### Calculated density and Fermi velocity for a set of crystals that contain copper

This screening covered 14 crystals that contain copper. Their density and Fermi velocity were computed with PBE in Quantum ESPRESSO and are collected in the table.

```
crystal  structure  density (g/cm³)  mean Fermi velocity (×10⁵ m/s)
NiCu        P4/nmm              8.9                            2.59
CoCu2Pt       Cmmm             12.3                            2.65
NiCuRh        I4mm             10.0                            2.78
ZrCu     CsCl type              7.4                            2.92
TiCu2Ag      F-43m              8.1                            3.08
TiCu          R-3m              6.4                            3.25
TiCu2W        Pmm2             10.4                            3.73
CoCuAg2      P-6m2              9.5                            4.29
CoCu3         R-3m              8.9                            4.32
CuMo2     fluorite              8.7                            4.59
Zn2NiCu     P4/mmm              8.4                            6.77
LiCu     CsCl type              4.6                            8.11
Cu2AgSb      P-6m2              8.1                            8.17
CuAu2        P-3m1             15.7                           11.31
```

Knowing the density of a crystal in this set tells us little about its Fermi velocity. The highest density in the table, 15.7 g/cm³, is found for CuAu2. At the other end, LiCu has the lowest density, 4.6 g/cm³. PBE usually gives volumes slightly larger than measured, and so densities slightly too low.